Below are the maximum atomic spin moment, volume per atom and formation energy of 10 crystals of space group Cmmm. They were calculated, not measured. The method was PBE+U, and the program was VASP. Mean atomic masses come from the formulas alone. No calculation was needed for them.

```
crystal       mean atomic mass (u)  max. spin moment of an atom (μB)  volume per atom (Å³)  formation energy (eV/atom)
Gd7Cu8Ge10                   93.42                               6.9                  18.7                       −0.60
Eu4Mg15AlCu4                 52.23                               6.8                  23.8                       −0.06
Sr4CoMoO8                    45.24                               2.7                  14.3                       −2.68
Sr4CrRuO8                    45.11                               2.8                  13.9                       −2.70
Sr4NbFeO8                    44.80                               4.3                  14.6                       −2.99
Sr2LaFe4O8                   44.37                               4.1                  14.4                       −2.31
Ba3Sr2Cr5O15                 43.49                               2.2                  12.2                       −2.53
Sr2CaMn4O8                   37.54                               4.2                  14.2                       −2.44
Mn5CuF12                     31.46                               4.7                  13.3                       −2.77
LiNi5F12                     29.35                               1.8                  11.1                       −2.34
```

The mean atomic mass and the volume per atom tend to rise together. This holds for most, though not necessarily all, entries. Sr4CoMoO8 does not fit this pattern when set beside Sr4NbFeO8. Its mean atomic mass is higher, 45.24 u against 44.80 u. Its volume per atom is smaller, 14.3 Å³ against 14.6 Å³. The 3 crystals that contain copper have a mean volume per atom of 18.6 Å³. The others have a mean of 13.5 Å³. No crystal in the table exceeds the volume per atom of Eu4Mg15AlCu4, which is 23.8 Å³. None falls below that of LiNi5F12, which is 11.1 Å³.